The table below lists the electron affinity, ionisation energy and band gap of 10 films with (11-20) faces, as calculated with HSE06@PBE in GPAW. The structures used here were relaxed beforehand with PBEsol, a separate method from the one used for the properties.

```
crystal,crystal structure,film,electron affinity (eV),ionisation energy (eV),band gap (eV)
AlIn2Sb3(11-20),P3m1,6.8 Å,4.41,5.0,0.57
Cd2TeSe(11-20),P3m1,11.1 Å,3.91,5.9,1.97
GaSb(11-20),wurtzite,10.8 Å,3.65,4.9,1.30
GaP(11-20),wurtzite,11.5 Å,3.64,5.8,2.17
ZnSe(11-20),wurtzite,8.0 Å,3.33,6.5,3.19
GaAlN2(11-20),R3m,7.8 Å,3.31,6.5,3.20
ZnS(11-20),P6_3mc,5.7 Å,3.09,7.0,3.88
Ca2SbBr(11-20),P-6m2,5.3 Å,2.46,4.6,2.12
SiGe(11-20),wurtzite,"3.9 Å, H-capped",2.26,5.9,3.68
Na4HgP2(11-20),R-3m,5.0 Å,2.00,3.3,1.34
```

- Across the table, crystals with a larger band gap mostly have a higher ionisation energy as well, although the link is not strict.
- The comparison between Ca2SbBr(11-20) and AlIn2Sb3(11-20) departs from this pattern, since Ca2SbBr(11-20) has the larger band gap, 2.12 eV against 0.57 eV, while its ionisation energy is lower, 4.6 eV against 5.0 eV.
- The comparison of SiGe(11-20) with ZnSe(11-20) gives another exception. Although the band gap of SiGe(11-20) is larger at 3.68 eV, against 3.19 eV for ZnSe(11-20), its ionisation energy of 5.9 eV is lower than the 6.5 eV found for ZnSe(11-20).